## The density, maximum zone-centre phonon frequency without LO shift and mean nearest-neighbour distance of crystals of space group P6/mmm

The table below collects the density, maximum zone-centre phonon frequency without LO shift and mean nearest-neighbour distance of 7 crystals of space group P6/mmm, all of them calculated with PBE in the unnamed plane-wave code.

| crystal | density (g/cm³) | max. phonon at Γ, no LO shift (cm⁻¹) | mean nearest-neighbour distance (Å) |
|---|---|---|---|
| Nb | 8.3 | 191.7 | 2.68 |
| Ti | 4.6 | 218.1 | 2.71 |
| KIn9Co2 | 6.8 | 239.0 | 2.82 |
| CdCo6Ge6 | 8.6 | 342.5 | 2.46 |
| Ni6MoSi6 | 6.6 | 458.9 | 2.38 |
| LiHgSi12 | 2.1 | 568.2 | 2.43 |
| Li3N | 1.3 | 667.0 | 2.02 |

The maximum zone-centre phonon frequency without LO shift and the mean nearest-neighbour distance tend to run in opposite directions: where the maximum zone-centre phonon frequency without LO shift is higher, the mean nearest-neighbour distance is mostly smaller. A departure from this tendency is seen for KIn9Co2 and Nb. Of the two, KIn9Co2 has the higher maximum zone-centre phonon frequency without LO shift, 239.0 cm⁻¹ compared with 191.7 cm⁻¹, whereas its mean nearest-neighbour distance, 2.82 Å, is larger than the 2.68 Å of Nb. The maximum zone-centre phonon frequencies without LO shift range from 191.7 cm⁻¹ for Nb up to 667.0 cm⁻¹ for Li3N. With PBE, crystal volumes usually come out somewhat too large, which makes the densities slightly too low.